The density and lattice parameter a of 6 crystals of space group P-43m that contain nitrogen were calculated with revTPSS. The program was VASP 6.6.1. The results are in the table.

```
crystal  density (g/cm³)  a (Å)
In4PN3             6.103   5.25
GaIn3N4            6.643   4.90
AlIn3N4            6.194   4.86
Sc3GaN4            3.893   4.81
Al3InN4            4.474   4.54
GaAl3N4            3.985   4.42
```

The density ranges from 3.893 g/cm³ for Sc3GaN4 to 6.643 g/cm³ for GaIn3N4. The density and the lattice parameter a mostly rise together. A crystal with a higher density usually has a larger lattice parameter a. The trend fails for GaIn3N4 and In4PN3. Their density values are 6.643 g/cm³ and 6.103 g/cm³. Their lattice parameter a values are 4.90 Å and 5.25 Å. The lattice parameter a of GaIn3N4 is smaller, although its density is higher.